The following values of density of states near the Fermi level, mean nearest-neighbour distance and formation energy were obtained by calculation for 8 crystals that contain cobalt. All calculations used PBEsol as implemented in VASP.

```
crystal      structure  DOS within 0.2 eV of the Fermi level (states/eV per atom)  mean nearest-neighbour distance (Å)  formation energy (eV/atom)
MnFeCoGe         F-43m                                                       0.61                                2.437                       -0.23
TiTaCo2Ru2        Imm2                                                       1.20                                2.524                       -0.21
AlCo3       Cu3Au type                                                       1.58                                2.494                       -0.18
BaCo2CN           Fmmm                                                       0.55                                2.045                       -0.17
Al4Co             I4/m                                                       0.48                                2.642                       -0.17
CoSi         rock salt                                                       0.71                                2.305                        0.02
CoRe6Mo          P-6m2                                                       0.84                                2.678                        0.06
Co2NiPd2           R3m                                                       1.18                                2.495                        0.08
```

Within this set, the density of states near the Fermi level gives no clear indication of the mean nearest-neighbour distance. The highest density of states near the Fermi level in the table is that of AlCo3, at 1.58 states/eV per atom, and the lowest is that of Al4Co, at 0.48 states/eV per atom.